For this exercise we took 10 crystals of space group P3m1 and calculated their density and mean nearest-neighbour distance with PBEsol, using GPAW 26.7.0. The results are in the table. Unlike the other columns, the mean atomic mass needed no calculation. We worked it out from the formula.

```
crystal      density (g/cm³)  mean atomic mass (u)  mean nearest-neighbour distance (Å)
Ge3SnPb4               7.380                 145.7                               2.7119
Mg2Hg4Te3S3            6.356                 110.8                               2.6087
In3Sb2As               5.704                 110.5                               2.7199
InCu                   8.295                  89.2                               2.5913
Ga3BSb4                5.710                  88.4                               2.5005
TaNbP2                 7.413                  84.0                               2.4008
HfNb5Ge3C3             7.344                  74.7                               2.2664
Ta2Nb3VN6             10.423                  64.6                               2.1825
BaSiCO                 5.042                  48.4                               1.9740
Al2BAs3                4.038                  48.3                               2.2674
```

Of all the crystals, In3Sb2As had the largest mean nearest-neighbour distance (2.7199 Å), while BaSiCO had the smallest (1.9740 Å). As a rule, a larger mean nearest-neighbour distance went along with a higher mean atomic mass in this table. The rule was a tendency, and it had exceptions. Not all crystals followed this. Compared with Ta2Nb3VN6, Al2BAs3 had a larger mean nearest-neighbour distance, 2.2674 Å against 2.1825 Å, and still a lower mean atomic mass, 48.3 u against 64.6 u.

It is worth keeping in mind that these calculations said nothing about whether every crystal here can be made. Some are known only on paper.